**Computed maximum atomic spin moments across crystals of space group P-6m2**

Table of maximum atomic spin moments, calculated with WC in GPAW, covering 8 crystals of space group P-6m2. All crystal structures had first been relaxed with PBEsol. Mean atomic mass comes straight from the formula, not from the calculations.

| crystal | max. spin moment of an atom (μB) | mean atomic mass (u) |
|---|---|---|
| Fe2SiGe | 1.181 | 53.1 |
| HgRu4Pb | 0.799 | 135.3 |
| FeCo2 | 1.594 | 57.9 |
| Fe6Si3GeSn2 | 1.056 | 60.8 |
| HgOs4Pb | 0.107 | 194.8 |
| Co3Ni | 1.661 | 58.9 |
| NaMg14V | 2.449 | 25.9 |
| Fe2SiSn | 1.128 | 64.6 |

Range of maximum atomic spin moment: from 0.107 μB for HgOs4Pb up to 2.449 μB for NaMg14V. Where the mean atomic mass is higher, the maximum atomic spin moment tends to be smaller. Co3Ni goes against this: its mean atomic mass is higher than that of Fe2SiGe (58.9 u against 53.1 u), yet its maximum atomic spin moment of 1.661 μB is larger than the 1.181 μB of Fe2SiGe.